Computed values of entropy at 298 K and transverse speed of sound for crystals of two elements

Calculations with PBE in VASP 6.6.1 yield the entropy at 298 K and transverse speed of sound of 10 crystals of two elements, which the table collects.

| crystal | structure | entropy at 298 K (J/(K·mol of atoms)) | transverse speed of sound (km/s) |
|---|---|---|---|
| PbTe | rock salt | 56.9 | 1.7 |
| BaSe | rock salt | 46.8 | 2.1 |
| GaAs | zinc blende | 33.8 | 2.8 |
| AlSb | zinc blende | 33.4 | 2.7 |
| SiGe7 | P-43m | 31.2 | 3.1 |
| SrO | rock salt | 28.3 | 3.4 |
| Al2Cu | antifluorite | 26.5 | 3.7 |
| ScN | rock salt | 15.6 | 6.1 |
| MgO | rock salt | 14.3 | 5.9 |
| NbH2 | fluorite | 11.6 | 3.5 |

- Of the crystals in the table, ScN has the highest transverse speed of sound, 6.1 km/s, and PbTe the lowest transverse speed of sound, 1.7 km/s.
- On the whole, a higher entropy at 298 K goes with a lower transverse speed of sound.
- Compare ScN and NbH2: the first has the higher entropy at 298 K, 15.6 J/(K·mol of atoms) against 11.6 J/(K·mol of atoms), but its transverse speed of sound is higher, 6.1 km/s against 3.5 km/s.